## Calculated density, mean nearest-neighbour distance and formation energy of crystals that contain cadmium

For 21 crystals that contain cadmium, the table gives the density, mean nearest-neighbour distance and formation energy. The calculations used PBEsol as implemented in VASP. Mean atomic masses are taken from the formulas, not from the calculations.

```json
[
  {"crystal": "Mg4CdO5", "structure": "I-4m2", "density (g/cm³)": 3.78, "mean nearest-neighbour distance (Å)": 2.001, "mean atomic mass (u)": 28.96, "formation energy (eV/atom)": -2.34},
  {"crystal": "Mg2ZnCdO4", "structure": "Amm2", "density (g/cm³)": 4.47, "mean nearest-neighbour distance (Å)": 1.986, "mean atomic mass (u)": 36.30, "formation energy (eV/atom)": -1.93},
  {"crystal": "Cd2Bi2O7", "structure": "Fd-3m", "density (g/cm³)": 8.18, "mean nearest-neighbour distance (Å)": 2.155, "mean atomic mass (u)": 68.62, "formation energy (eV/atom)": -0.96},
  {"crystal": "Cd2CuO3", "structure": "Immm", "density (g/cm³)": 7.75, "mean nearest-neighbour distance (Å)": 2.033, "mean atomic mass (u)": 56.06, "formation energy (eV/atom)": -0.84},
  {"crystal": "Zn3CdSeS3", "structure": "Amm2", "density (g/cm³)": 4.71, "mean nearest-neighbour distance (Å)": 2.374, "mean atomic mass (u)": 60.46, "formation energy (eV/atom)": -0.69},
  {"crystal": "Cd7HgTe2S6", "structure": "P3m1", "density (g/cm³)": 5.49, "mean nearest-neighbour distance (Å)": 2.561, "mean atomic mass (u)": 89.69, "formation energy (eV/atom)": -0.47},
  {"crystal": "Zn6CdTe4Se3", "structure": "R3m", "density (g/cm³)": 5.64, "mean nearest-neighbour distance (Å)": 2.537, "mean atomic mass (u)": 89.43, "formation energy (eV/atom)": -0.47},
  {"crystal": "Cd4TeSe2S", "structure": "Pmmm", "density (g/cm³)": 6.96, "mean nearest-neighbour distance (Å)": 2.765, "mean atomic mass (u)": 95.91, "formation energy (eV/atom)": -0.41},
  {"crystal": "CdSn2Pb3Te3Se3", "structure": "Amm2", "density (g/cm³)": 7.51, "mean nearest-neighbour distance (Å)": 2.959, "mean atomic mass (u)": 132.60, "formation energy (eV/atom)": -0.38},
  {"crystal": "Cd2PbTe2Se", "structure": "Imm2", "density (g/cm³)": 5.93, "mean nearest-neighbour distance (Å)": 2.785, "mean atomic mass (u)": 127.70, "formation energy (eV/atom)": -0.32},
  {"crystal": "Cd3Hg3Te5Se", "structure": "P3m1", "density (g/cm³)": 6.85, "mean nearest-neighbour distance (Å)": 2.775, "mean atomic mass (u)": 138.00, "formation energy (eV/atom)": -0.27},
  {"crystal": "Cd2Hg5Te7", "structure": "R3m", "density (g/cm³)": 7.29, "mean nearest-neighbour distance (Å)": 2.818, "mean atomic mass (u)": 151.50, "formation energy (eV/atom)": -0.21},
  {"crystal": "Ga4CdSb4Se", "structure": "R3m", "density (g/cm³)": 5.58, "mean nearest-neighbour distance (Å)": 2.607, "mean atomic mass (u)": 95.73, "formation energy (eV/atom)": -0.20},
  {"crystal": "CdHg3Te4", "structure": "P-4m2", "density (g/cm³)": 7.36, "mean nearest-neighbour distance (Å)": 2.819, "mean atomic mass (u)": 153.07, "formation energy (eV/atom)": -0.20},
  {"crystal": "Mg5CdSb4", "structure": "P-42m", "density (g/cm³)": 4.12, "mean nearest-neighbour distance (Å)": 2.857, "mean atomic mass (u)": 72.10, "formation energy (eV/atom)": -0.17},
  {"crystal": "CdAu10Sn", "structure": "C2", "density (g/cm³)": 17.30, "mean nearest-neighbour distance (Å)": 2.846, "mean atomic mass (u)": 183.40, "formation energy (eV/atom)": -0.07},
  {"crystal": "Cd4Ag5", "structure": "I4/mmm", "density (g/cm³)": 10.09, "mean nearest-neighbour distance (Å)": 2.880, "mean atomic mass (u)": 109.89, "formation energy (eV/atom)": -0.06},
  {"crystal": "CdSb4", "structure": "P2_1/c", "density (g/cm³)": 6.32, "mean nearest-neighbour distance (Å)": 2.846, "mean atomic mass (u)": 119.89, "formation energy (eV/atom)": 0.09},
  {"crystal": "CdN4", "structure": "C2/m", "density (g/cm³)": 5.16, "mean nearest-neighbour distance (Å)": 1.527, "mean atomic mass (u)": 33.69, "formation energy (eV/atom)": 0.47},
  {"crystal": "CdGeB4", "structure": "Pmmm", "density (g/cm³)": 6.01, "mean nearest-neighbour distance (Å)": 2.058, "mean atomic mass (u)": 38.05, "formation energy (eV/atom)": 0.52},
  {"crystal": "CdAgN", "structure": "P6_3/mmc", "density (g/cm³)": 8.51, "mean nearest-neighbour distance (Å)": 2.429, "mean atomic mass (u)": 78.10, "formation energy (eV/atom)": 0.87}
]
```

Of all entries, CdSn2Pb3Te3Se3 has the largest mean nearest-neighbour distance (2.959 Å). CdN4 has the smallest (1.527 Å). The mean atomic mass and the mean nearest-neighbour distance tend to rise together. For Cd3Hg3Te5Se and Mg5CdSb4 the order is not as expected. Cd3Hg3Te5Se has a higher mean atomic mass (138.00 u against 72.10 u) and a smaller mean nearest-neighbour distance (2.775 Å against 2.857 Å).